**Sheets that contain phosphorus: ionisation energy, mean nearest-neighbour distance and band gap**

Values of ionisation energy, mean nearest-neighbour distance and band gap for 11 sheets that contain phosphorus follow. They were calculated with rev-vdW-DF2 in VASP.

```json
[
  {"crystal": "Ti2Tl2AsPSe10", "form": "single layer", "ionisation energy (eV)": 5.84, "mean nearest-neighbour distance (Å)": 2.4391, "band gap (eV)": 0.92},
  {"crystal": "MnGeP2Se6", "form": "2 layers", "ionisation energy (eV)": 5.16, "mean nearest-neighbour distance (Å)": 2.3355, "band gap (eV)": 0.55},
  {"crystal": "GeSnPCl", "form": "2 layers", "ionisation energy (eV)": 5.74, "mean nearest-neighbour distance (Å)": 2.5246, "band gap (eV)": 1.00},
  {"crystal": "B3P2N", "form": "2 layers", "ionisation energy (eV)": 4.66, "mean nearest-neighbour distance (Å)": 1.5949, "band gap (eV)": 0.36},
  {"crystal": "CdSnP2S6", "form": "2 layers", "ionisation energy (eV)": 5.81, "mean nearest-neighbour distance (Å)": 2.1989, "band gap (eV)": 1.57},
  {"crystal": "ZnPS3", "form": "2 layers", "ionisation energy (eV)": 6.21, "mean nearest-neighbour distance (Å)": 2.1469, "band gap (eV)": 2.03},
  {"crystal": "CdPSe3", "form": "2 layers", "ionisation energy (eV)": 5.85, "mean nearest-neighbour distance (Å)": 2.3400, "band gap (eV)": 1.16},
  {"crystal": "GeSnPI", "form": "single layer", "ionisation energy (eV)": 5.41, "mean nearest-neighbour distance (Å)": 2.6482, "band gap (eV)": 1.10},
  {"crystal": "SnPS3", "form": "3 layers", "ionisation energy (eV)": 5.86, "mean nearest-neighbour distance (Å)": 2.2249, "band gap (eV)": 1.55},
  {"crystal": "CrPS4", "form": "2 layers", "ionisation energy (eV)": 5.84, "mean nearest-neighbour distance (Å)": 2.1148, "band gap (eV)": 0.58},
  {"crystal": "BP", "form": "parallel, B over B", "ionisation energy (eV)": 4.98, "mean nearest-neighbour distance (Å)": 1.8525, "band gap (eV)": 0.33}
]
```

At 6.21 eV, the ionisation energy of ZnPS3 is the highest ionisation energy in the table. At 4.66 eV, that of B3P2N is the lowest ionisation energy. In most cases a crystal with a higher ionisation energy also has a larger band gap. CrPS4 is an exception: its ionisation energy is higher than that of GeSnPI (5.84 eV against 5.41 eV), yet its band gap is smaller (0.58 eV against 1.10 eV). The tendency fails for CdPSe3 and CdSnP2S6 too: although the ionisation energy of CdPSe3 (5.85 eV) is higher than that of CdSnP2S6 (5.81 eV), its band gap (1.16 eV) is smaller than that of CdSnP2S6 (1.57 eV).